### Calculated maximum zone-centre phonon frequency without LO shift, elastic constant C12 and volume per atom for crystals of space group P-3m1

For 10 crystals of space group P-3m1, the maximum zone-centre phonon frequency without LO shift, elastic constant C12 and volume per atom were calculated with PBEsol using VASP, and the results are collected in the table.

```
crystal    max. phonon at Γ, no LO shift (cm⁻¹)  C12 (GPa)  volume per atom (Å³)
TaNbN2                                   564.60        282                  10.6
AlIn2N3                                  604.46        137                  11.1
Zr3C2N                                   627.14        123                  12.5
SrAl2H2                                 1338.05         29                  16.0
AlInCu2S4                                456.81         38                  20.3
SrCa2S3                                  307.32         30                  23.8
CaHg2Sb2                                 142.98         43                  28.3
CdPb2Te2S                                186.13         39                  28.5
Na2AgI3                                  179.25         19                  30.6
KTlBr2                                   125.19         14                  35.4
```

The elastic constant C12 ranged from 14 GPa for KTlBr2 to 282 GPa for TaNbN2, so these two crystals had the lowest and the highest elastic constant C12 in the set. A larger volume per atom tended to go with a lower elastic constant C12 in this set.

Against this tendency, CaHg2Sb2 had a larger volume per atom than SrAl2H2 (28.3 Å³ against 16.0 Å³) but an elastic constant C12 that was higher (43 GPa against 29 GPa). Splitting the table gave a mean elastic constant C12 of 181 GPa for the 3 crystals that contain nitrogen and of 30 GPa for the rest.